**Crystals of three elements: calculated density, volume per atom and formation energy**

We calculated the density, volume per atom and formation energy of 17 crystals of three elements with PBEsol in VASP. The results are collected in the table below. Unlike the other columns, the mean atomic mass is fixed by the formula and needs no calculation.

```
crystal,structure,density (g/cm³),mean atomic mass (u),volume per atom (Å³),formation energy (eV/atom)
BaSnO3,cubic perovskite,7.19,61,14.04,-2.3114
MgZn2O3,P6_3mc,4.74,34,11.86,-1.8978
CrSnO5,Pm,4.91,36,12.11,-1.4444
NaNbS3,Amm2,3.19,42,22.08,-0.8682
Rb4PBr,P-6m2,3.43,75,36.49,-0.6642
ZrTi7Si8,Pmmm,4.65,41,14.52,-0.6116
FeRuSi4,P4/mmm,5.62,45,13.25,-0.4576
MnZnSe2,P-6m2,5.12,70,22.57,-0.3097
Be3CdTe4,P-43m,5.41,81,24.95,-0.2963
Li2AgPb,F-43m,7.50,82,18.21,-0.2926
Zn2TeSe,R-3m,6.84,84,20.48,-0.2695
Hg3Te2Se,Imm2,7.94,156,32.63,-0.1590
TiCo2W,P4/mmm,11.52,87,12.59,-0.1488
InAgAu2,Pmm2,14.22,154,18.01,-0.1321
In2Ni3Ag,P-6m2,8.71,86,16.32,-0.0526
Co3NiSn2,Amm2,9.83,79,13.31,0.0467
Tl5BiSb4,Cm,7.61,172,37.49,0.1864
```

Among these crystals, the density ranges from 3.19 g/cm³ for NaNbS3 to 14.22 g/cm³ for InAgAu2. When the crystals are compared by formation energy, those with a higher formation energy mostly also have a higher density.

Compare ZrTi7Si8 and BaSnO3. ZrTi7Si8 has the higher formation energy, -0.6116 eV/atom against -2.3114 eV/atom. Its density, however, is lower: 4.65 g/cm³ against 7.19 g/cm³. A further exception is Tl5BiSb4 compared with TiCo2W. The formation energy of Tl5BiSb4 is higher (0.1864 eV/atom versus -0.1488 eV/atom), while its density is lower (7.61 g/cm³ versus 11.52 g/cm³). If we take the 3 crystals that contain silver, their average density is 10.14 g/cm³. The remaining crystals average 6.29 g/cm³.